### Survey of ionisation energy, band gap and electron affinity across films with (100) faces

The table lists 16 films with (100) faces with their ionisation energy, band gap and electron affinity. All values were calculated with LDA in SIESTA. The crystal structures had been relaxed beforehand with PBEsol.

<table>
<tr><th>crystal</th><th>crystal structure</th><th>film</th><th>ionisation energy (eV)</th><th>band gap (eV)</th><th>electron affinity (eV)</th></tr>
<tr><td>Al2InSbAs2(100)</td><td>Imm2</td><td>4.2 Å</td><td>5.33</td><td>1.47</td><td>3.86</td></tr>
<tr><td>Li3SbO4(100)</td><td>I4/mmm</td><td>8.3 Å</td><td>6.28</td><td>1.91</td><td>4.37</td></tr>
<tr><td>SiO2(100)</td><td>Pna2_1</td><td>10.2 Å</td><td>7.23</td><td>2.28</td><td>4.95</td></tr>
<tr><td>Na2CdSnTe4(100)</td><td>I-42m</td><td>8.2 Å</td><td>5.61</td><td>0.99</td><td>4.62</td></tr>
<tr><td>Si3Ge2Sn(100)</td><td>Imm2</td><td>8.0 Å, H-capped</td><td>4.47</td><td>0.87</td><td>3.61</td></tr>
<tr><td>ZrO2(100)</td><td>P4_2/nmc</td><td>9.0 Å</td><td>5.36</td><td>2.96</td><td>2.40</td></tr>
<tr><td>YSc2InN4(100)</td><td>I-4m2</td><td>6.9 Å</td><td>3.80</td><td>0.84</td><td>2.96</td></tr>
<tr><td>HfO2(100)</td><td>Pca2_1</td><td>7.8 Å</td><td>7.41</td><td>3.94</td><td>3.48</td></tr>
<tr><td>Si5Ge(100)</td><td>I-4m2</td><td>5.8 Å, H-capped</td><td>4.87</td><td>1.41</td><td>3.46</td></tr>
<tr><td>Si2CN4(100)</td><td>Aea2</td><td>5.5 Å</td><td>6.67</td><td>3.43</td><td>3.24</td></tr>
<tr><td>LiTaO3(100)</td><td>Cmcm</td><td>9.9 Å</td><td>7.87</td><td>3.22</td><td>4.65</td></tr>
<tr><td>InAlN2(100)</td><td>Pna2_1</td><td>14.3 Å</td><td>5.54</td><td>1.10</td><td>4.44</td></tr>
<tr><td>Ga2O3(100)</td><td>C2/m</td><td>11.9 Å</td><td>7.35</td><td>2.11</td><td>5.25</td></tr>
<tr><td>SiGe3(100)</td><td>P-4m2</td><td>13.9 Å, H-capped</td><td>4.40</td><td>0.82</td><td>3.58</td></tr>
<tr><td>Mg5TeS4(100)</td><td>I-4m2</td><td>8.3 Å</td><td>5.25</td><td>1.89</td><td>3.36</td></tr>
<tr><td>GeO2(100)</td><td>rutile</td><td>8.9 Å</td><td>8.54</td><td>1.99</td><td>6.54</td></tr>
</table>

Among these crystals, the band gap of HfO2(100) is largest, namely 3.94 eV. That of SiGe3(100) is smallest, namely 0.82 eV. A trend is visible. Crystals with a higher ionisation energy mostly show a larger band gap. Not every pair follows this. GeO2(100) has an ionisation energy of 8.54 eV, and Si2CN4(100) one of 6.67 eV. The band gap of GeO2(100) is smaller, however, at 1.99 eV compared with 3.43 eV. A similar ionisation energy does not imply a similar band gap. For Al2InSbAs2(100) the values are 5.33 eV and 1.47 eV. For ZrO2(100) they are 5.36 eV and 2.96 eV. We may divide the table into two groups. The 7 crystals that contain oxygen have a mean band gap of 2.63 eV. The others have one of 1.42 eV.